## Table of crystals of three elements with bulk modulus and band gap

The following table holds calculated bulk modulus and band gap for 9 crystals of three elements. VASP was used with RPBE+D3 for all of them.

| crystal | bulk modulus (GPa) | band gap (eV) |
|---|---|---|
| InB3P4 (P-43m) | 119 | 0.00 |
| BaSnO3 (cubic perovskite) | 126 | 0.26 |
| BiIO (P4/nmm) | 31 | 1.51 |
| InB3N4 (P-43m) | 262 | 3.44 |
| InB3Sb4 (P-43m) | 75 | 0.00 |
| Al2SbAs (P-4m2) | 60 | 0.79 |
| InB3As4 (P-43m) | 92 | 0.00 |
| BiBrO (P4/nmm) | 38 | 2.20 |
| BiClO (P4/nmm) | 48 | 2.64 |

In this table the bulk modulus and the band gap show no clear relation. Take the 3 crystals that contain bismuth. Their bulk moduli average 39 GPa. The remaining crystals average 122 GPa. The bulk modulus falls steadily in the series BiClO 48 GPa, BiBrO 38 GPa, BiIO 31 GPa. Here one element is replaced by heavier members of its group.